The band gaps of 11 crystals of space group P-3m1 were calculated with WC in FLEUR and are tabulated below. Structural relaxation preceded the calculations and was done with PBEsol. The column for mean atomic mass reflects the formula alone, not the calculations. WC usually gives band gaps smaller than those measured.

| crystal | band gap (eV) | mean atomic mass (u) |
|---|---|---|
| Hf3V3Al6C10 | 0.000 | 44 |
| TaMoN2 | 0.000 | 76 |
| Pr2TeO2 | 0.000 | 88 |
| Y2AlN3 | 0.381 | 41 |
| CaMg2Sb2 | 0.712 | 66 |
| SrZn2P2 | 0.719 | 56 |
| BaMg2Sb2 | 0.825 | 86 |
| SrMg2Sb2 | 0.895 | 76 |
| Sr3SeS2 | 2.115 | 68 |
| BaSr2S3 | 2.120 | 68 |
| Sr3ZrTi2O9 | 2.193 | 40 |

In the series CaMg2Sb2 0.712 eV, SrMg2Sb2 0.895 eV, BaMg2Sb2 0.825 eV, where one element moves down a group of the periodic table, the band gap does not change in one direction throughout. The mean atomic mass of these crystals shows no clear dependence on their band gap. The 5 crystals that contain strontium have a mean band gap of 1.608 eV, the others one of 0.320 eV.